**Comparison of films that contain cadmium by calculated ionisation energy, band gap and electron affinity**

The table collects the calculated ionisation energy, band gap and electron affinity of 9 films that contain cadmium, obtained with PBEsol+D3 as implemented in SIESTA. Prior to these calculations, the structures were relaxed with PBE.

| crystal | crystal structure | film | ionisation energy (eV) | band gap (eV) | electron affinity (eV) |
|---|---|---|---|---|---|
| Cd2SiO4(010) | Pbam | 9.7 Å | 5.23 | 0.50 | 4.7 |
| SrCdGeTe4(100) | P-42m | 12.6 Å | 5.41 | 0.62 | 4.8 |
| Mg2ZnCdO4(11-20) | P3m1 | 6.7 Å | 5.50 | 1.63 | 3.9 |
| ZnCdO2(11-20) | R3m | 6.9 Å | 5.57 | 1.03 | 4.5 |
| Cd3Hg2SeS4(11-20) | R3m | 8.5 Å | 5.68 | 1.35 | 4.3 |
| Zn3CdO4(11-20) | P3m1 | 5.0 Å | 5.70 | 1.46 | 4.2 |
| Zn2CdO3(11-20) | P3m1 | 10.1 Å | 5.71 | 0.85 | 4.9 |
| MgCd4Se5(11-20) | R3m | 4.4 Å | 5.89 | 2.29 | 3.6 |
| MgCd2SeS2(11-20) | P3m1 | 8.4 Å | 6.05 | 2.08 | 4.0 |

An inverse relation between band gap and electron affinity is seen: the crystals with a larger band gap mostly show a smaller electron affinity. One deviation is seen for Zn2CdO3(11-20) compared with Cd2SiO4(010): the band gap is larger for Zn2CdO3(11-20) (0.85 eV) than for Cd2SiO4(010) (0.50 eV), whereas the electron affinity of Zn2CdO3(11-20) (4.9 eV) is larger than that of Cd2SiO4(010) (4.7 eV). The electron affinity is largest for Zn2CdO3(11-20) (4.9 eV) and smallest for MgCd4Se5(11-20) (3.6 eV).